The table below lists the longitudinal speed of sound, electronic permittivity, Debye temperature and lattice thermal conductivity at 300 K of 7 crystals that contain aluminium, all calculated with PBEsol in Quantum ESPRESSO 7.5.

| crystal | structure | longitudinal speed of sound (km/s) | electronic relative permittivity | elastic Debye temperature (K) | lattice thermal conductivity at 300 K (W/(m K)) |
|---|---|---|---|---|---|
| AlAs | wurtzite | 5.8 | 9.6 | 375.4 | 61 |
| AlInP2 | P3m1 | 5.8 | 9.4 | 370.2 | 36 |
| GaAlP2 | P-4m2 | 6.8 | 9.5 | 472.1 | 47 |
| CdAl2O4 | spinel | 7.3 | 3.8 | 554.6 | 11 |
| ScAlN2 | P3m1 | 8.5 | 5.9 | 621.4 | 69 |
| LiAlO2 | R-3m | 9.3 | 3.1 | 922.1 | 23 |
| MgAl2O4 | spinel | 9.5 | 3.1 | 823.5 | 34 |

If we compare two crystals, the one with the higher longitudinal speed of sound will in most cases have the lower electronic permittivity. GaAlP2 and AlInP2 go against the tendency. Although the longitudinal speed of sound of GaAlP2 is higher (6.8 km/s versus 5.8 km/s), its electronic permittivity is higher than that of AlInP2 (9.5 versus 9.4). Averaged over the 3 crystals that contain oxygen, the electronic permittivity is 3.3, compared with 8.6 for the remaining crystals.